Calculated minimum direct gaps of crystals of four elements

The table lists the minimum direct gaps of 13 crystals of four elements, calculated with RPBE in GPAW. The geometries come from a prior relaxation with PBE. Unlike the calculated columns, the mean atomic mass comes from the formula.

| crystal | structure | minimum direct gap (eV) | mean atomic mass (u) |
|---|---|---|---|
| Cd4SiSnO8 | F-43m | 0.52 | 52 |
| Cu2Ag2SO | Cmm2 | 0.66 | 65 |
| Ba2TaAlO6 | P4/mmm | 1.43 | 58 |
| LaTiBiO6 | P312 | 1.92 | 55 |
| Y3Al3Ga2N8 | P3m1 | 1.94 | 37 |
| Na2TaNbO6 | Fm-3m | 1.95 | 42 |
| AlGaIn2O6 | R3 | 2.18 | 42 |
| Ba2SrTi3O9 | Pmm2 | 2.44 | 43 |
| Ba2TiSnO6 | Fm-3m | 2.79 | 54 |
| Ca2TiSnO6 | P4/mmm | 3.08 | 34 |
| LaYAl2O6 | P-3m1 | 3.78 | 38 |
| LaLuTa2O8 | C2 | 4.20 | 67 |
| Cs2RbInF6 | Fm-3m | 5.67 | 58 |

Cd4SiSnO8 sits at the bottom of the minimum direct gap range with 0.52 eV, and Cs2RbInF6 at the top with 5.67 eV. The values of mean atomic mass scatter without a clear dependence on minimum direct gap. The minimum direct gap of LaTiBiO6 (1.92 eV) is close to that of Y3Al3Ga2N8 (1.94 eV), yet their mean atomic mass values differ clearly (55 u and 37 u).